Below we give the effective electron mass and band gap for 7 crystals that contain oxygen, as calculated with AM05+U in VASP. The geometries stem from an earlier relaxation at the PBE level.

| crystal | structure | electron mass (mₑ) | band gap (eV) |
|---|---|---|---|
| CoNi2SO6 | R3 | 0.47 | 1.53 |
| MgZnCd4O6 | Cm | 0.11 | 0.41 |
| Ti2N2O | Cmc2_1 | 0.94 | 2.28 |
| MgZn3Cd2O6 | Cm | 0.18 | 0.98 |
| MgZn2Cd3O6 | Cm | 0.14 | 0.58 |
| Na2ZnGeO4 | C2/m | 0.31 | 2.03 |
| MgZn5O6 | R3 | 0.22 | 1.68 |

- The band gap and the effective electron mass follow a common trend: where the band gap is larger, the effective electron mass is usually larger too.
- Na2ZnGeO4 and CoNi2SO6 illustrate a departure: the band gap is 2.03 eV for Na2ZnGeO4 and 1.53 eV for CoNi2SO6, but the effective electron mass of Na2ZnGeO4 (0.31 mₑ) is smaller than that of CoNi2SO6 (0.47 mₑ).
- Of all entries, Ti2N2O shows the largest band gap, at 2.28 eV, while MgZnCd4O6 shows the smallest band gap, at 0.41 eV.